Values of volume per atom and density in crystals of three elements

The table below lists the volume per atom and density of 8 crystals of three elements, all calculated with PET-OMAD-S in UPET.

| crystal | volume per atom (Å³) | density (g/cm³) |
|---|---|---|
| CaCrS4 (I4_1/amd) | 23.57 | 2.587 |
| LiGaSe2 (R3m) | 22.91 | 4.250 |
| CdGeP2 (R3m) | 22.73 | 4.510 |
| TiSnO4 (Pnc2) | 11.09 | 5.752 |
| YNiC2 (Amm2) | 11.86 | 6.008 |
| Zr3Hf2Se10 (I4/mmm) | 22.73 | 6.918 |
| Ti2NiMo (Heusler) | 14.04 | 7.401 |
| TaNb3C4 (Cmmm) | 11.01 | 9.572 |

- Of the crystals in the table, CaCrS4 has the largest volume per atom (23.57 Å³) and TaNb3C4 the smallest volume per atom (11.01 Å³).
- On the whole, the volume per atom goes down as the density goes up: where the density is higher, the volume per atom is mostly smaller.
- Compare Zr3Hf2Se10 with TiSnO4: the density is 6.918 g/cm³ for Zr3Hf2Se10 and 5.752 g/cm³ for TiSnO4, so Zr3Hf2Se10 has the higher density. Even so, its volume per atom of 22.73 Å³ is larger than the 11.09 Å³ of TiSnO4.
- Zr3Hf2Se10 has the larger volume per atom, yet it is the denser of the two. That is because its mean atomic mass is higher: 95 u for Zr3Hf2Se10 compared with 38 u for TiSnO4. Since density is mean atomic mass divided by volume per atom, this is enough to account for it.